Calculations with PBEsol in GPAW 26.7.0 give the band gap and formation energy for the 7 crystals of space group I-42d in the table below.

```
crystal  band gap (eV)  formation energy (eV/atom)
SiSe2            2.237                       −0.40
ZnSnP2           0.811                       −0.19
LiAlSe2          2.910                       −1.05
Ga2GeSe          0.316                       −0.27
TlAgSe2          0.000                       −0.16
CdSiSb2          0.199                        0.08
Mg2GeO4          3.206                       −2.32
```

On the whole, the formation energy is lower where the band gap is larger, although this is a tendency and not a strict rule. ZnSnP2 and Ga2GeSe go against the tendency. Although the band gap of ZnSnP2 is larger (0.811 eV versus 0.316 eV), its formation energy is higher than that of Ga2GeSe (−0.19 eV/atom versus −0.27 eV/atom). The formation energy is highest for CdSiSb2, at 0.08 eV/atom, and lowest for Mg2GeO4, at −2.32 eV/atom. Keep in mind that PBEsol tends to give band gaps below those found in measurements.